### Crystals that contain calcium: volume per atom, formation energy and density

UPET calculations with PET-OMAD-S gave the volume per atom, formation energy and density of the 12 crystals that contain calcium tabulated below.

```
crystal             volume per atom (Å³)  formation energy (eV/atom)  density (g/cm³)
CaLaBi (I4/mmm)                    32.76                       -0.72             6.56
CaPd2P2 (I4/mmm)                   16.28                       -0.92             6.42
CaCdGe (P-62m)                     22.29                       -0.54             5.59
SrCaOsH6 (F-43m)                   11.07                       -0.63             5.40
Ca3Pb (Cu3Au type)                 31.16                       -0.42             4.36
CaYGeH (P-6m2)                     21.52                       -0.53             3.91
CaLiAlAg (F-43m)                   19.33                       -0.16             3.91
CaAl2Ge2 (P-3m1)                   21.15                       -0.41             3.76
CaMg2SbAs (P3m1)                   25.26                       -0.82             3.75
Ca4SbBr2N (I-4m2)                  25.72                       -1.35             3.68
Ba5NaCaLiN2 (Amm2)                 37.99                       -0.33             3.43
Ca3VN3 (Cmcm)                      15.49                       -1.16             3.27
```

Across these crystals, formation energy and volume per atom vary without a clear connection.